## Comparison of sheets that contain molybdenum by band gap, layer spacing, electron affinity and ionisation energy

The 6 sheets that contain molybdenum in the table were treated with vdW-DF-cx in SIESTA, and their band gap, layer spacing, electron affinity and ionisation energy are given as calculated.

\begin{tabular}{lrrrrr}
\hline
crystal & form & band gap (eV) & layer spacing (Å) & electron affinity (eV) & ionisation energy (eV) \\
\hline
MoO3 & 2 layers & 1.5 & 7.0845 & 6.86 & 8.36 \\
MoTe2 & 2 layers & 1.0 & 7.0238 & 3.94 & 4.90 \\
MoTeSe & 4 layers & 0.5 & 6.6853 & 3.74 & 4.22 \\
MoS2 & turned 180°, S over a hollow & 1.3 & 6.1882 & 4.18 & 5.50 \\
WMoS4 & 2 layers & 1.3 & 6.1100 & 4.09 & 5.34 \\
ZrMo2O8 & 2 layers & 3.0 & 5.7736 & 5.68 & 8.68 \\
\hline
\end{tabular}

Ordered by ionisation energy, the crystals fall roughly into the same order of band gap. The band gap ranges from 0.5 eV for MoTeSe to 3.0 eV for ZrMo2O8.